Crystals of three elements compared by bulk modulus and elastic constant C44

The table below lists the bulk modulus and elastic constant C44 of 6 crystals of three elements, all calculated with PBE in VASP.

```
crystal         structure  bulk modulus (GPa)  C44 (GPa)
Na2InTl             F-43m                  20      14.67
ZnCdSe2             I-42d                  51      28.17
CaNbO3   cubic perovskite                 178      37.93
Al2BAs3              P3m1                  76      41.41
Al3GaP4             P-43m                  81      61.57
SiPbC2             P6_3mc                 133      76.98
```

As a rule, bulk modulus and elastic constant C44 rise together in this table. CaNbO3 and Al3GaP4 go against this tendency. CaNbO3 has the higher bulk modulus (178 GPa against 81 GPa), yet its elastic constant C44 is lower than that of Al3GaP4: 37.93 GPa compared with 61.57 GPa. SiPbC2 tops the list for elastic constant C44 with 76.98 GPa, while Na2InTl comes last with 14.67 GPa.